# The distance to the site's neighbours and change in volume per atom of zinc-doped crystals that contain antimony

The table below gives the distance to the site's neighbours and change in volume per atom of 9 zinc-doped crystals that contain antimony. All values come from PBEsol calculations carried out in VASP.

| crystal | crystal structure | defect | mean distance to neighbours (Å) | change in volume (%) |
|---|---|---|---|---|
| Al3Ga3SbAs3P2 | P31m | Zn-doped, cell of 36 atoms | 2.4365 | -0.24 |
| In2SbP | P3m1 | Zn-doped, cell of 36 atoms | 2.5277 | -1.65 |
| AlGa2InSb3P | Pm | Zn-doped, cell of 32 atoms | 2.5577 | -0.78 |
| AlGa2Sb2P | P3m1 | Zn-doped, cell of 24 atoms | 2.5640 | -0.99 |
| Ga6Sb5As | Pmm2 | Zn-doped, cell of 24 atoms | 2.5892 | -0.87 |
| Ga2InSb3 | P3m1 | Zn-doped, cell of 24 atoms | 2.5965 | -2.70 |
| Al2Ga3Sb5 | R3m | Zn-doped, cell of 30 atoms | 2.6088 | -0.46 |
| AlGaInSb3 | P3m1 | Zn-doped, cell of 24 atoms | 2.6175 | -1.05 |
| Ga2In3Sb5 | Cm | Zn-doped, cell of 30 atoms | 2.6271 | -0.69 |

Zn-doped Al3Ga3SbAs3P2 shows the largest change in volume per atom in the table (-0.24 %), while Zn-doped Ga2InSb3 shows the smallest (-2.70 %). Across the table, the change in volume per atom and the distance to the site's neighbours vary without a recognizable pattern. If we separate the 5 crystals that contain aluminium from the rest, their mean change in volume per atom is -0.70 %, against -1.48 % for the remainder.